The table below holds the lattice parameter a, Poisson's ratio, transverse speed of sound and density of 6 crystals of space group Im-3m that contain oxygen, obtained from rigid-ion Morse calculations performed in LAMMPS 22 Jul 2025.

```
crystal	a (Å)	Poisson's ratio	transverse speed of sound (km/s)	density (g/cm³)
Ba3SrSn4O12	8.2221	0.2523	3.6	7.0
Ba4ZrSn3O12	8.2863	0.2522	3.7	6.9
Ba4TiSn3O12	8.1883	0.2552	3.6	6.9
BaSr3Sn4O12	8.1647	0.2540	3.7	6.5
Ba3SrZr4O12	8.3739	0.2615	4.1	6.0
Sr4ZrTi3O12	7.9639	0.2630	4.3	5.1
```

In most cases, the density is lower where the transverse speed of sound is higher. Among these crystals, the density of Ba3SrSn4O12 is highest, at 7.0 g/cm³. That of Sr4ZrTi3O12 is lowest, at 5.1 g/cm³. The mean density is 6.0 g/cm³ among the 3 crystals that contain zirconium and 6.8 g/cm³ among the others.